Below are Debye temperature, shear modulus, elastic constant C44 and static permittivity of 9 crystals that contain aluminium, calculated with PBEsol using VASP.

| crystal | structure | elastic Debye temperature (K) | shear modulus (GPa) | C44 (GPa) | static relative permittivity |
|---|---|---|---|---|---|
| YAl2GaN4 | P-42m | 521.88 | 59 | 74.55 | 11.2 |
| Al5As3P2 | I-4m2 | 428.43 | 42 | 54.22 | 11.1 |
| CaAl2SnO6 | R-3 | 579.99 | 68 | 37.36 | 9.0 |
| MgZrAlIr | F-43m | 362.23 | 65 | 101.66 | 37.2 |
| Al3AsP2 | P3m1 | 469.21 | 44 | 38.34 | 10.9 |
| AlCuS2 | I-42d | 404.31 | 36 | 49.58 | 8.7 |
| Al2InAsP2 | I-4m2 | 378.13 | 39 | 50.68 | 11.9 |
| Al3GaH12 | R-3m | 661.59 | 31 | 27.54 | 9.8 |
| YAlInN3 | P3m1 | 560.16 | 95 | 91.99 | 39.3 |

As a rule, the entries with a higher static permittivity are also those with a higher elastic constant C44. Compare Al3GaH12 with AlCuS2. Al3GaH12 has the higher static permittivity, 9.8 against 8.7, and still its elastic constant C44 of 27.54 GPa is lower than the 49.58 GPa of AlCuS2.